**Exercise: comparing Young's modulus, bulk modulus, mean nearest-neighbour distance and formation energy across crystals of space group P2/m**

Here are 8 crystals of space group P2/m together with their Young's modulus, bulk modulus, mean nearest-neighbour distance and formation energy. These values are calculated, not measured: the method is MACE-MPA-0, and the program is MACE 0.3.16.

| crystal | Young's modulus (GPa) | bulk modulus (GPa) | mean nearest-neighbour distance (Å) | formation energy (eV/atom) |
|---|---|---|---|---|
| Zr3Ti3V2C4N4 | 377 | 259.0 | 2.1701 | −1.1789 |
| Ti3GeO8 | 266 | 194.0 | 1.9423 | −2.8291 |
| Hf3GeO8 | 255 | 199.8 | 2.0076 | −3.1706 |
| Zr3GeO8 | 219 | 190.9 | 2.0309 | −3.0112 |
| Nb12AlAgPt2 | 201 | 171.1 | 2.6531 | −0.2262 |
| FeCoNi | 150 | 172.7 | 2.4814 | 0.0195 |
| AlIn3Cu4O8 | 111 | 126.3 | 1.9259 | −1.4595 |
| Pd5PtSn8 | 63 | 84.3 | 2.7522 | −0.4493 |

Comparing the columns, crystals with a higher Young's modulus mostly have a higher bulk modulus as well. Compare Ti3GeO8 and Hf3GeO8. Ti3GeO8 has the higher Young's modulus, 266 GPa against 255 GPa. But its bulk modulus, 194.0 GPa, is lower than the 199.8 GPa of Hf3GeO8. Now follow one element down its group in the periodic table: Ti3GeO8 194.0 GPa, Zr3GeO8 190.9 GPa, Hf3GeO8 199.8 GPa. The bulk modulus does not change in one direction all the way. The bulk modulus ranges from 84.3 GPa for Pd5PtSn8 up to 259.0 GPa for Zr3Ti3V2C4N4.